This section reports calculated values of the density of states near the Fermi level and work function for 13 films with (100) faces. All calculations were carried out in CP2K 2026.2 at the PBEsol level. The geometries were not optimized with the present method. They had been relaxed with r2SCAN in advance.

| crystal | crystal structure | film | DOS within 0.2 eV of the Fermi level (states/eV per atom) | work function (eV) |
|---|---|---|---|---|
| LaScGe(100) | I4/mmm | 6.5 Å | 1.6 | 3.1 |
| Ti3Al2Ga(100) | C2/m | 16.9 Å | 1.0 | 3.9 |
| Nb5W2(100) | I4/mmm | 4.8 Å | 0.8 | 3.8 |
| Y2Ni2Ge(100) | Immm | 6.1 Å | 0.8 | 3.6 |
| NbW2Mo3(100) | C2/m | 9.5 Å | 0.8 | 4.3 |
| HfTiMo2Si4(100) | C2/m | 6.3 Å | 0.7 | 4.2 |
| Hf2TaSi2(100) | P4/mbm | 16.9 Å | 0.6 | 4.1 |
| NiRuSiGe(100) | P2_1 | 9.3 Å | 0.6 | 4.4 |
| CoPtSiGe(100) | Pmn2_1 | 8.7 Å | 0.6 | 4.8 |
| SrCu2As2(100) | I4/mmm | 4.1 Å | 0.4 | 3.5 |
| SrCu2Sb2(100) | P4/nmm | 9.0 Å | 0.4 | 4.0 |
| Ti3MoSi2C6(100) | C2 | 9.7 Å | 0.3 | 4.0 |
| NaAlGe(100) | P4/nmm | 8.3 Å | 0.1 | 3.4 |

Knowledge of the density of states near the Fermi level of a crystal in this table gives little indication of its work function. Of all crystals listed, CoPtSiGe(100) shows the largest work function (4.8 eV). At the other end of the range stands LaScGe(100), with 3.1 eV.